**Results for crystals of space group P3m1: density, shear modulus, volume per atom and band gap**

For 11 crystals of space group P3m1, the density, shear modulus, volume per atom and band gap were calculated with PBEsol+D3(BJ), using SIESTA. The values are collected below.

| crystal | density (g/cm³) | shear modulus (GPa) | volume per atom (Å³) | band gap (eV) |
|---|---|---|---|---|
| Cd2HgTe3 | 6.8 | 12.59 | 32.67 | 0.414 |
| MgZnSe2 | 4.3 | 17.24 | 24.16 | 1.823 |
| AlInAs2 | 4.8 | 31.39 | 25.12 | 0.715 |
| AlIn5P6 | 4.5 | 32.78 | 24.28 | 1.076 |
| AlInP2 | 3.7 | 36.61 | 22.57 | 1.359 |
| AlGa2As3 | 4.8 | 42.15 | 22.49 | 0.953 |
| Ga3As2P | 5.0 | 46.00 | 21.65 | 0.971 |
| Ga2AsP | 4.8 | 46.50 | 21.13 | 0.977 |
| Al2PN | 2.8 | 53.77 | 14.77 | 0.000 |
| MgSnN2 | 5.0 | 54.07 | 14.09 | 0.000 |
| InAlN2 | 5.5 | 73.60 | 12.80 | 1.045 |

No crystal here has a shear modulus above that of InAlN2, which is 73.60 GPa, and none has one below that of Cd2HgTe3, which is 12.59 GPa. Sorting by volume per atom roughly sorts by shear modulus as well, but in the opposite direction. AlInAs2 and MgZnSe2 go the other way. Although the volume per atom of AlInAs2 is larger (25.12 Å³ versus 24.16 Å³), its shear modulus of 31.39 GPa is higher than the 17.24 GPa found for MgZnSe2. The 3 crystals that contain nitrogen have a mean shear modulus of 60.48 GPa, the others one of 33.16 GPa.